# Point defects in crystals that contain nitrogen and their maximum atomic spin moment and maximum gap near the Fermi level

We calculated the maximum atomic spin moment and maximum gap near the Fermi level of 7 point defects in crystals that contain nitrogen with PBE+D3(BJ), using CP2K, and the results are listed below. All structures used here were first relaxed with r2SCAN.

```
crystal    crystal structure                                     defect  max. spin moment of an atom (μB)  max. gap near the Fermi level (eV)
H4NF                  P6_3mc  H vacancy (site 1 of 2), cell of 35 atoms                              0.91                                 3.8
AlN              zinc blende                 Ge-doped, cell of 32 atoms                              0.51                                 1.5
Al2GaInN4                I-4               Ga vacancy, cell of 39 atoms                              0.70                                 1.3
SiGeN2O                 P2_1                                     25% As                              0.92                                 1.7
AlBN2                 Pmc2_1                 Pb-doped, cell of 32 atoms                              0.32                                 2.0
Si5GeN8                  I-4                                     20% In                              0.17                                 2.2
MgGeN2                  R-3m                 Ag-doped, cell of 28 atoms                              0.21                                 1.4
```

The maximum atomic spin moment ranges from 0.17 μB for Si5GeN8 with 20% In up to 0.92 μB for SiGeN2O with 25% As. We do not see any clear link between maximum atomic spin moment and maximum gap near the Fermi level for these crystals.